The electron affinity, surface energy, minimum direct gap and ionisation energy given here for 9 films that contain bromine were obtained by calculation, with PBEsol as the method and GPAW as the code.

```
crystal,crystal structure,film,electron affinity (eV),surface energy (J/m²),minimum direct gap (eV),ionisation energy (eV)
NaBr(110),rock salt,12.5 Å,2.3,0.29,3.66,6.0
Cd3Br4F2(100),I4/mmm,4.0 Å,4.7,0.20,1.69,6.4
Ag2BrCl(11-20),R-3m,5.9 Å,4.9,0.40,0.65,5.4
Na3I2Br(11-20),P-6m2,4.3 Å,2.4,0.14,4.15,6.6
RbBr(001),rock salt,13.6 Å,1.6,0.10,4.26,5.9
In2PBr(100),Pmn2_1,8.3 Å,4.5,0.13,0.93,5.0
Cs3I2Br(100),Cmmm,6.3 Å,1.5,0.12,3.44,4.9
Na5Br2Cl3(100),C2/m,9.1 Å,2.0,0.22,4.41,6.4
BaSbBr(010),Fdd2,7.7 Å,3.0,0.32,0.33,3.2
```

As a broad tendency, the crystals with a larger electron affinity are the ones with a smaller minimum direct gap, though not in every case. Not every pair fits the tendency. The electron affinity of Cd3Br4F2(100) (4.7 eV) is larger than that of BaSbBr(010) (3.0 eV), but the minimum direct gap of Cd3Br4F2(100), 1.69 eV, is larger than the 0.33 eV found for BaSbBr(010). The largest electron affinity in this set belongs to Ag2BrCl(11-20) (4.9 eV), and the smallest electron affinity belongs to Cs3I2Br(100) (1.5 eV).